## Band gap, electron affinity and ionisation energy of films with (001) faces that contain oxygen

The table below lists the band gap, electron affinity and ionisation energy of 9 films with (001) faces that contain oxygen, calculated with RPBE in GPAW. All calculations start from structures previously relaxed with PBEsol.

```
crystal,crystal structure,film,band gap (eV),electron affinity (eV),ionisation energy (eV)
HfO2(001),rutile,8.0 Å,3.155,1.9,5.0
ZrO2(001),P4_2/mnm,9.7 Å,3.867,2.0,5.9
ZrSO(001),P2_13,11.4 Å,1.897,2.8,4.7
TiO2(001),–,"9 Å, O at the surface",2.558,3.8,6.4
MgTa2O6(001),P4_2/mnm,18.4 Å,2.769,4.5,7.3
TiSiO4(001),P2_1,4.8 Å,0.871,4.9,5.8
GeO2(001),Pbcn,9.6 Å,2.434,5.0,7.4
Ti2SO3(001),–,"9 Å, S at the surface",1.938,5.1,7.1
GeSnO4(001),P2_1/c,7.4 Å,0.885,6.2,7.1
```

Where the electron affinity is larger, the band gap is usually smaller. MgTa2O6(001) goes against the trend when set beside ZrSO(001). Its electron affinity is larger, 4.5 eV against 2.8 eV, while its band gap is larger, 2.769 eV against 1.897 eV. The band gap ranges from 0.871 eV for TiSiO4(001) to 3.867 eV for ZrO2(001).